Data brief: density and mean nearest-neighbour distance of crystals of four elements

Below are density and mean nearest-neighbour distance of 15 crystals of four elements. None of the values is measured. They were computed in SIESTA with PBEsol. Unlike the other columns, the mean atomic mass is taken from the formula.

| crystal | density (g/cm³) | mean nearest-neighbour distance (Å) | mean atomic mass (u) |
|---|---|---|---|
| TaNb2AlCo8 (Cm) | 10.02 | 2.4582 | 72 |
| Zr4Ni4Si3Ge (Pm) | 7.07 | 2.4741 | 63 |
| VW2MoC4 (Pmm2) | 11.66 | 2.1632 | 70 |
| Ni2CuAgSn4 (P2/m) | 8.60 | 2.5716 | 95 |
| MgCd3Cu2O6 (P3m1) | 5.99 | 2.0568 | 49 |
| Li5MoP2N (P4/mmm) | 3.04 | 2.1758 | 23 |
| Zr6HfVN8 (P2/m) | 8.06 | 2.2300 | 56 |
| Zn6Te3SeS2 (Cm) | 5.18 | 2.4425 | 77 |
| HgPbSeS (R3m) | 8.89 | 2.8317 | 130 |
| HfTiNb2Ge8 (C222) | 8.43 | 2.6458 | 83 |
| Li2TaNbS6 (P4/m) | 4.14 | 2.4708 | 48 |
| In6Co2CuAu3 (P2/m) | 10.13 | 2.7228 | 122 |
| AlGa3Sb3N (Pmm2) | 5.48 | 2.4212 | 77 |
| Ga2InAs2P (P3m1) | 4.99 | 2.4572 | 73 |
| SrLi2Ta2O7 (I4/mmm) | 6.76 | 2.0313 | 48 |

Sorting by mean nearest-neighbour distance roughly sorts by mean atomic mass too. The crystals with a larger mean nearest-neighbour distance mostly show a higher mean atomic mass. Zr4Ni4Si3Ge goes against this trend. Its mean nearest-neighbour distance is larger than that of AlGa3Sb3N, 2.4741 Å against 2.4212 Å. Yet its mean atomic mass is lower, 63 u against 77 u. Another departure involves Li2TaNbS6 and VW2MoC4. With 2.4708 Å, Li2TaNbS6 exceeds the 2.1632 Å of VW2MoC4 in mean nearest-neighbour distance. The mean atomic mass of Li2TaNbS6 still does not follow. At 48 u, it is lower than the 70 u of VW2MoC4. The mean nearest-neighbour distance spans from 2.0313 Å for SrLi2Ta2O7 to 2.8317 Å for HgPbSeS. VW2MoC4 and Li5MoP2N match closely in mean nearest-neighbour distance (2.1632 Å, 2.1758 Å). They part clearly in mean atomic mass (70 u, 23 u).